For 9 crystals of three elements, maximum zone-centre phonon frequency without LO shift and density as calculated with CHGNet 0.3.0+D3(BJ) using the chgnet package.

| crystal | structure | max. phonon at Γ, no LO shift (cm⁻¹) | density (g/cm³) |
|---|---|---|---|
| La4PtO8 | Cmmm | 645.1 | 7.9 |
| La4PdO8 | Cmmm | 671.2 | 7.2 |
| CoAgO2 | R-3m | 530.3 | 7.5 |
| ScAl2N3 | P3m1 | 750.0 | 3.4 |
| KNiF3 | cubic perovskite | 299.1 | 3.9 |
| YPtBi | half-Heusler | 116.1 | 11.0 |
| Al2GaN3 | P3m1 | 718.0 | 4.3 |
| ScAuSn | half-Heusler | 128.0 | 9.1 |
| YPdBi | half-Heusler | 124.2 | 9.2 |

Of all entries, YPtBi has the highest density and ScAl2N3 the lowest density, with 11.0 g/cm³ and 3.4 g/cm³. Mostly, a crystal with a higher density has a lower maximum zone-centre phonon frequency without LO shift. An exception is La4PtO8: its density is higher than that of KNiF3 (7.9 g/cm³ against 3.9 g/cm³), yet its maximum zone-centre phonon frequency without LO shift is higher (645.1 cm⁻¹ against 299.1 cm⁻¹).